**Computed effective hole mass and band gap of crystals that contain aluminium**

Listed are 8 crystals that contain aluminium with their effective hole mass and band gap, as calculated in SIESTA 5.4.2 with vdW-DF. The structures used here came from an earlier relaxation with PBEsol. The mean atomic mass was not calculated but followed from the formula.

| crystal | hole mass (mₑ) | mean atomic mass (u) | band gap (eV) |
|---|---|---|---|
| BaAl2SnO6 (R32) | 1.109 | 40.60 | 0.41 |
| Y2Sc3Al2InN8 (Pm) | 0.530 | 37.09 | 0.84 |
| YScAlInN4 (Pm) | 0.484 | 41.46 | 1.11 |
| BaTiAl2O6 (R32) | 1.032 | 33.52 | 1.56 |
| VAlO4 (I4_1/a) | 1.606 | 23.65 | 1.87 |
| Al2Ga5BiO12 (R3) | 2.658 | 40.18 | 2.21 |
| YAl2Ga5O12 (R3) | 3.443 | 34.17 | 3.22 |
| ScAl2Ga5O12 (R3) | 2.323 | 31.98 | 3.64 |

Of the crystals listed, ScAl2Ga5O12 had the largest band gap, 3.64 eV, and BaAl2SnO6 the smallest band gap, 0.41 eV. On the whole, a larger band gap went with a larger effective hole mass in this table.

The comparison of YScAlInN4 with BaAl2SnO6 ran the other way. With 1.11 eV against 0.41 eV, YScAlInN4 had the larger band gap, yet its effective hole mass of 0.484 mₑ was smaller than the 1.109 mₑ of BaAl2SnO6. A mean band gap of 3.02 eV was found for the 3 crystals that contain gallium, and of 1.16 eV for the others.